# Point defects in crystals that contain sulfur: outward shift of the neighbours and maximum shift of a host atom

The table below lists 16 point defects in crystals that contain sulfur with their outward shift of the neighbours and maximum shift of a host atom, all calculated with PET-OMat-S+D3(BJ) in UPET.

| crystal | crystal structure | defect | mean outward shift of neighbours (Å) | max. shift of a host atom (Å) |
|---|---|---|---|---|
| NbS2Cl2 | C2/m | Cl vacancy, cell of 29 atoms | 0.18 | 0.25 |
| W4Se7S | P3m1 | Se-on-W antisite (site 1 of 4), cell of 36 atoms | 0.12 | 0.17 |
| ZrHfSn4Se4S8 | Cm | Se vacancy (site 2 of 4), cell of 35 atoms | 0.08 | 0.12 |
| GeSeS | P3m1 | Se-on-S antisite (site 1 of 2), cell of 24 atoms | 0.03 | 0.05 |
| Mo4TeSe4S3 | Pm | Te-on-Se antisite (site 1 of 4), cell of 24 atoms | 0.03 | 0.05 |
| TiSn2Se2S4 | P-3m1 | Ti vacancy, cell of 35 atoms | 0.03 | 0.11 |
| Mo2SeS3 | P3m1 | Se vacancy, cell of 23 atoms | −0.01 | 0.04 |
| WMo3S8 | Pmm2 | S vacancy (site 3 of 4), cell of 23 atoms | −0.01 | 0.04 |
| Zn3CdHgS5 | R3m | Zn vacancy (site 2 of 3), cell of 29 atoms | −0.03 | 0.12 |
| GaIn3Se3S | P3m1 | S-on-Se antisite (site 3 of 3), cell of 32 atoms | −0.03 | 0.03 |
| W2Se3S | P3m1 | Se vacancy (site 2 of 3), cell of 23 atoms | −0.03 | 0.04 |
| Ga3InSe3S | P3m1 | In-on-Se antisite (site 3 of 3), cell of 32 atoms | −0.04 | 0.06 |
| ZnS | P4_2/mnm | Zn vacancy, cell of 31 atoms | −0.08 | 0.13 |
| Sb4SeS5 | Cm | S vacancy (site 2 of 5), cell of 29 atoms | −0.13 | 0.31 |
| Ga2SeS | P-6m2 | S vacancy, cell of 31 atoms | −0.21 | 0.21 |
| MgCd4Te4S | Cm | Cd vacancy (site 4 of 4), cell of 29 atoms | −0.43 | 0.44 |

Among these crystals, the Cl vacancy in NbS2Cl2 has the largest outward shift of the neighbours, at 0.18 Å, and the Cd vacancy in MgCd4Te4S the smallest outward shift of the neighbours, at −0.43 Å. We find no clear connection between the maximum shift of a host atom and the outward shift of the neighbours in these crystals.